## Computed work function and density of states near the Fermi level for films that contain aluminium

Calculations with LDA in SIESTA were carried out for 12 films that contain aluminium. The resulting work function and density of states near the Fermi level are summarized in the table. The calculations were carried out on structures that had already been relaxed with PBE.

\begin{tabular}{lrrrr}
\hline
crystal & crystal structure & film & work function (eV) & DOS within 0.2 eV of the Fermi level (states/eV per atom) \\
\hline
AlPt(101) & P4/mmm & 12.8 Å & 5.0 & 0.28 \\
Al3NiAg2(110) & P4/mmm & 8.4 Å & 4.6 & 0.37 \\
AlCu3(110) & Fm-3m & 4.1 Å & 4.8 & 0.41 \\
Al6Co(110) & Immm & 11.3 Å & 4.2 & 0.46 \\
MnAlAu2(110) & Heusler & 4.5 Å & 4.7 & 0.52 \\
Sc2AlAs3(001) & Immm & 5.7 Å & 4.0 & 0.55 \\
AlCo(110) & CsCl type & 12.1 Å & 4.9 & 0.56 \\
TiAlNiRu(110) & P4mm & 4.3 Å & 4.5 & 0.75 \\
Mn2AlAs(100) & P2\_1 & 14.1 Å & 4.3 & 0.79 \\
ZrAlNi(10-10) & P-62m & 6.0 Å & 3.4 & 0.93 \\
MnAlNi(11-20) & P6\_3/mmc & 6.2 Å & 4.7 & 1.00 \\
Al2CoRu(110) & Heusler & 4.2 Å & 4.8 & 1.67 \\
\hline
\end{tabular}

Within this set, the work function cannot be inferred from the density of states near the Fermi level, as no clear trend connects the two. The crystals Sc2AlAs3(001) and AlCo(110) have nearly the same density of states near the Fermi level (0.55 states/eV per atom and 0.56 states/eV per atom) but clearly different work functions (4.0 eV and 4.9 eV).